Calculated distance to the site's neighbours and change in volume per atom of point defects in crystals that contain potassium

For 8 point defects in crystals that contain potassium, distance to the site's neighbours and change in volume per atom were computed. The method was MACE-MPA-0, and the program was MACE. The table shows the results.

| crystal | crystal structure | defect | mean distance to neighbours (Å) | change in volume (%) |
|---|---|---|---|---|
| K4ZnP2 | R-3m | Ag-doped, +3% biaxial strain in the (0001) plane, cell of 28 atoms | 2.39 | 0.9 |
| RbKH2 | P4/mmm | Na-doped, cell of 32 atoms | 2.75 | -1.6 |
| KNbSO2 | P4mm | Cs-doped, cell of 30 atoms | 3.16 | 2.7 |
| KI | rock salt | Rb-doped, cell of 32 atoms | 3.65 | 0.8 |
| K4ZnAs2 | R-3m | Au-doped, cell of 28 atoms | 2.48 | 0.0 |
| K2MnS2 | Ibam | 25% As | 2.47 | 2.3 |
| K | bcc | Rb-doped, cell of 32 atoms | 4.67 | 0.6 |
| KLiTe | P4/nmm | Ba-doped, cell of 24 atoms | 3.54 | 0.7 |

Cs-doped KNbSO2 has the largest change in volume per atom in the table, 2.7 %. The smallest change in volume per atom belongs to Na-doped RbKH2, with -1.6 %. In this table, the distance to the site's neighbours does not follow the change in volume per atom in any clear way.